The table below lists c-axis Drude plasma energy, density of states near the Fermi level and mean nearest-neighbour distance for 10 crystals that contain aluminium, calculated with r2SCAN in the unnamed plane-wave code.

```
crystal,structure,c-axis Drude plasma energy (eV),DOS within 0.2 eV of the Fermi level (states/eV per atom),mean nearest-neighbour distance (Å)
Ta2AlRu3,P4/mmm,1.451,0.767,2.68
AlRu5,P-6m2,3.320,0.710,2.62
AlNiRh,P3m1,3.652,0.537,2.47
TaAl3Ag2,P4mm,3.881,0.408,2.81
Al3CuRu2,P4/mmm,3.996,0.315,2.55
VAlC2,R-3m,4.064,0.216,2.08
Al3CuIr,P3m1,4.067,0.189,2.48
Sc2AlC2,I4/mmm,4.271,0.510,2.08
TaAl,P4/mmm,6.766,0.371,2.82
AlCu,P4/mmm,8.666,0.271,2.57
```

The highest c-axis Drude plasma energy in the table belongs to AlCu at 8.666 eV, the lowest to Ta2AlRu3 at 1.451 eV. Density of states near the Fermi level generally runs against c-axis Drude plasma energy: crystals whose c-axis Drude plasma energy is higher mostly have a lower density of states near the Fermi level.

Sc2AlC2 and Al3CuRu2 run against this tendency. Sc2AlC2 has the higher c-axis Drude plasma energy, 4.271 eV against 3.996 eV, yet its density of states near the Fermi level is higher: 0.510 states/eV per atom against 0.315 states/eV per atom. The same deviation appears for TaAl and VAlC2. With 6.766 eV against 4.064 eV, the c-axis Drude plasma energy of TaAl is higher. Its density of states near the Fermi level, 0.371 states/eV per atom, is nevertheless higher than that of VAlC2, 0.216 states/eV per atom.